For 10 crystals of four elements, the table gives formation energy and transverse speed of sound. Everything in it was computed with PET-MAD-S 1.6 in UPET.

```
crystal,structure,formation energy (eV/atom),transverse speed of sound (km/s)
LaYB4C4,P4/m,-0.5618,4.420
Al2GaInP4,Pm,-0.5684,3.489
HfTiSi2Ge2,F222,-0.4186,3.373
ZrTa4W3C8,R3m,-0.4122,3.255
Sc2Cu3Ru3C2,Pmmm,-0.0996,3.029
V2SiAs2S2,P-6m2,-0.1681,2.887
AlInBSb3,Cm,0.0666,2.496
In3BAs2P2,Cm,-0.1281,2.320
Th2BrN2Cl,P4mm,-2.3899,2.224
Cs2SBrF6,Fm-3m,-2.0091,1.421
```

At the top end for transverse speed of sound is LaYB4C4 with 4.420 km/s. At the bottom is Cs2SBrF6 with 1.421 km/s. In this set, knowing the formation energy doesn't tell you much about the transverse speed of sound. Taking the 3 crystals that contain carbon as one group, their mean transverse speed of sound is 3.568 km/s, while the other crystals average 2.601 km/s.